## Films with (100) faces that contain nitrogen: work function, density of states near the Fermi level, surface energy and mean nearest-neighbour distance

For 9 films with (100) faces that contain nitrogen, the work function, density of states near the Fermi level, surface energy and mean nearest-neighbour distance were calculated with PBE in VASP and are given in the table.

| crystal | crystal structure | film | work function (eV) | DOS within 0.2 eV of the Fermi level (states/eV per atom) | surface energy (J/m²) | mean nearest-neighbour distance (Å) |
|---|---|---|---|---|---|---|
| Ti2N(100) | rutile | 7.4 Å | 3.28 | 1.2 | 2.70 | 2.0451 |
| Hf3CN2(100) | C2/m | 9.7 Å | 3.40 | 0.5 | 3.40 | 2.2109 |
| TaNbN(100) | P4/nmm | 6.3 Å | 3.62 | 0.8 | 2.37 | 2.1165 |
| Ti2Mo2CN(100) | Imm2 | 6.3 Å | 3.81 | 1.0 | 2.01 | 2.0244 |
| TaMoN(100) | P4/nmm | 6.2 Å | 3.84 | 0.7 | 3.05 | 2.1021 |
| Ti3CN2(100) | P2_1/m | 15.7 Å | 3.87 | 0.4 | 2.92 | 2.0555 |
| Ga3AsN2(100) | I-4m2 | 5.3 Å | 4.17 | 0.2 | 0.86 | 2.0335 |
| WMoN2(100) | Pnnm | 9.9 Å | 4.42 | 0.5 | 1.88 | 2.1240 |
| VWN2(100) | Imm2 | 8.5 Å | 4.46 | 0.4 | 2.51 | 2.0621 |

Among the crystals listed, the density of states near the Fermi level is highest for Ti2N(100) at 1.2 states/eV per atom and lowest for Ga3AsN2(100) at 0.2 states/eV per atom. A tendency is seen for the work function to be smaller in crystals whose density of states near the Fermi level is higher. Ti2Mo2CN(100) does not follow this tendency. Compared with Hf3CN2(100), it has the higher density of states near the Fermi level (1.0 states/eV per atom against 0.5 states/eV per atom), but the larger work function (3.81 eV against 3.40 eV). WMoN2(100) and Ti3CN2(100) also run counter to the tendency, since for WMoN2(100) a higher density of states near the Fermi level (0.5 states/eV per atom vs. 0.4 states/eV per atom for Ti3CN2(100)) is accompanied by a larger work function (4.42 eV vs. 3.87 eV for Ti3CN2(100)). The 3 crystals that contain titanium have a mean density of states near the Fermi level of 0.9 states/eV per atom, the others one of 0.5 states/eV per atom.